## Reading a table of crystals that contain boron: band gap on the k-point mesh, volume per atom and maximum atomic spin moment

The band gap on the k-point mesh, volume per atom and maximum atomic spin moment of 12 crystals that contain boron appear in the table that follows. They come from calculations with PBE+U, carried out in VASP. A gap below 0.1 eV counts as zero. We should add that the mean atomic mass comes from the formula of each crystal rather than from the calculations.

```
crystal       structure  gap on the k-point mesh (eV)  mean atomic mass (u)  volume per atom (Å³)  max. spin moment of an atom (μB)
CaV2B2O7           R-3c                           2.4                 22.96                 14.99                               1.9
GdGa3B4O12          R32                           4.3                 30.08                 10.03                               6.8
Eu3Fe2Rh6B6        Fmmm                           0.0                 73.52                 13.45                               6.7
Na2Mn2B2O7           Cc                           0.8                 22.27                 12.52                               3.9
GdFeCo3B         P6/mmm                           0.0                 66.78                 12.67                               7.0
V2CdB2O7           R-3c                           2.4                 28.99                 14.75                               1.9
GdRu2B2            Fddd                           0.0                 76.20                 14.60                               6.9
GaNiBO4            Pnma                           3.8                 29.03                  9.35                               1.8
CsFeBO3      P2_12_12_1                           3.4                 41.26                 16.21                               3.7
MgCrB2O6            R-3                           0.4                 19.39                  9.11                               2.2
GdNi4B4        P4_2/nmc                           0.0                 48.36                 10.06                               6.9
Gd2Fe17B3          R-3m                           0.0                 58.92                 12.54                               7.1
```

- As a general tendency, where the mean atomic mass is higher, the maximum atomic spin moment is larger too.
- Compare GaNiBO4 with Na2Mn2B2O7: GaNiBO4 has the higher mean atomic mass, 29.03 u as against 22.27 u, and yet its maximum atomic spin moment (1.8 μB) is smaller than that of Na2Mn2B2O7 (3.9 μB).
- At one end of the range of maximum atomic spin moments stands Gd2Fe17B3, with 7.1 μB. At the other end is GaNiBO4, with 1.8 μB.
- Averaged over the 5 crystals that contain gadolinium, the maximum atomic spin moment comes to 6.9 μB, compared with 3.2 μB for the rest.